Calculations with r2SCAN+rVV10 in VASP gave the volume per atom, density and formation energy of 15 crystals of space group Pmm2. The table below shows the results. The mean atomic mass depends only on the formula. The calculations do not affect it.

| crystal | volume per atom (Å³) | density (g/cm³) | formation energy (eV/atom) | mean atomic mass (u) |
|---|---|---|---|---|
| SiPbC2 | 15.7 | 6.9 | 0.8729 | 64.83 |
| GeSn3C4 | 15.6 | 6.3 | 0.7844 | 59.60 |
| SiGe | 21.3 | 3.9 | 0.0204 | 50.36 |
| ReW2MoTe8 | 25.8 | 8.9 | -0.0774 | 139.22 |
| NbW3Te8 | 26.1 | 8.8 | -0.1877 | 138.77 |
| TaWSn2S8 | 21.4 | 5.6 | -0.5469 | 71.56 |
| ReMo3Se8 | 20.6 | 7.4 | -0.6034 | 92.15 |
| NbW2MoSe8 | 21.1 | 7.8 | -0.7327 | 99.03 |
| HfNbW2Se8 | 22.1 | 8.0 | -0.8270 | 105.90 |
| ReMo3S8 | 18.0 | 5.6 | -0.8969 | 60.88 |
| TaW2MoS8 | 18.4 | 6.8 | -1.0601 | 75.09 |
| MgGe3Sn2O6 | 15.3 | 5.2 | -1.4725 | 47.97 |
| TaSn2SbO6 | 15.4 | 6.9 | -1.7980 | 63.61 |
| ScNbPb2O6 | 13.7 | 7.8 | -2.6028 | 64.83 |
| Ca2TaBiO6 | 16.2 | 5.8 | -2.6312 | 56.61 |

The volume per atom of NbW3Te8 is 26.1 Å³. This is the largest value in the table. The volume per atom of ScNbPb2O6 is the smallest, at 13.7 Å³. The volume per atom and the mean atomic mass tend to rise together. A larger volume per atom usually goes with a higher mean atomic mass.

SiGe and SiPbC2 are an exception. SiGe has the larger volume per atom (21.3 Å³ against 15.7 Å³). Yet its mean atomic mass is lower, at 50.36 u against 64.83 u. Averaged over the 6 crystals that contain tungsten, the volume per atom is 22.5 Å³. Averaged over the others, it is 16.9 Å³. The volume per atom is almost equal for SiGe (21.3 Å³) and NbW2MoSe8 (21.1 Å³). The mean atomic mass is not: 50.36 u against 99.03 u.